For this exercise I calculated the band gaps of 11 crystals that contain gallium with PBE, running CP2K, and collected the results in the table below. The crystal structures come from an earlier relaxation with PBEsol. The mean atomic mass column is taken from the formula, not from the calculations.

| crystal | band gap (eV) | mean atomic mass (u) |
|---|---|---|
| YAl2GaN4 (P2/m) | 0.8 | 33.6 |
| AlGaPN (Pm) | 0.2 | 35.4 |
| ScGaN2 (Fd-3m) | 1.4 | 35.7 |
| YSc2GaN4 (I-4m2) | 0.6 | 38.1 |
| Al2GaInS6 (Cm) | 1.6 | 43.1 |
| TiGaP (P-62m) | 0.0 | 49.5 |
| Ga3In2N5 (R-3m) | 0.4 | 50.9 |
| GaIn3SbN3 (Pmm2) | 0.0 | 72.2 |
| Ga3InSb2As2 (Pm) | 0.0 | 89.7 |
| Ga2Sb2Te4SeS (Imm2) | 0.0 | 100.4 |
| GaAu2 (P6_3/mmc) | 0.0 | 154.6 |

A similar mean atomic mass does not guarantee a similar band gap. For AlGaPN I get 35.4 u and 0.2 eV, for ScGaN2 35.7 u and 1.4 eV. A higher mean atomic mass tends to come with a smaller band gap here, although the pattern is not strict. There are exceptions, such as Al2GaInS6 and AlGaPN: Al2GaInS6 has the higher mean atomic mass (43.1 u against 35.4 u), yet its band gap is larger (1.6 eV against 0.2 eV).